## Table of density and formation energy for crystals that contain germanium

The density and formation energy in this table were calculated for 16 crystals that contain germanium with optB88-vdW. The calculations were run in CP2K.

\begin{tabular}{lrrr}
\hline
crystal & structure & density (g/cm³) & formation energy (eV/atom) \\
\hline
Si3Ge2C5 & R3m & 3.89 & 0.4665 \\
ZnGeN2 & R3m & 5.70 & -0.1056 \\
In2GeSnTe5 & R3m & 6.00 & -0.2396 \\
GeSnSb4Te4Se4 & Cm & 5.74 & -0.2062 \\
GeSeS & P2/m & 4.59 & -0.2086 \\
SiGe2Sn3C2 & Cmm2 & 5.48 & 0.6193 \\
Si4Ge4SnC & Cm & 4.31 & 0.2304 \\
Ta2NbGe6 & C222 & 9.74 & -0.1369 \\
ZrSiGeN4 & Cm & 5.14 & -0.7514 \\
TiGe2 & Cmcm & 6.30 & -0.3131 \\
WGe2 & I4/mmm & 11.50 & 0.2329 \\
TiPtSiGe & Pm & 8.64 & -0.4751 \\
Ti3NbGe2 & I4mm & 6.39 & -0.5037 \\
GeSb2Se4 & I-4m2 & 5.42 & -0.1343 \\
PtGe3Se2S2 & Imm2 & 6.37 & -0.2457 \\
Zr4Ge3Sn & P3m1 & 6.44 & -0.0301 \\
\hline
\end{tabular}

No clear connection between the density and the formation energy can be seen among these crystals. At 0.6193 eV/atom, the formation energy of SiGe2Sn3C2 is the highest listed here. The lowest value, -0.7514 eV/atom, is that of ZrSiGeN4.

The calculations say nothing about whether all of these crystals can be made. A number of them are known only in theory.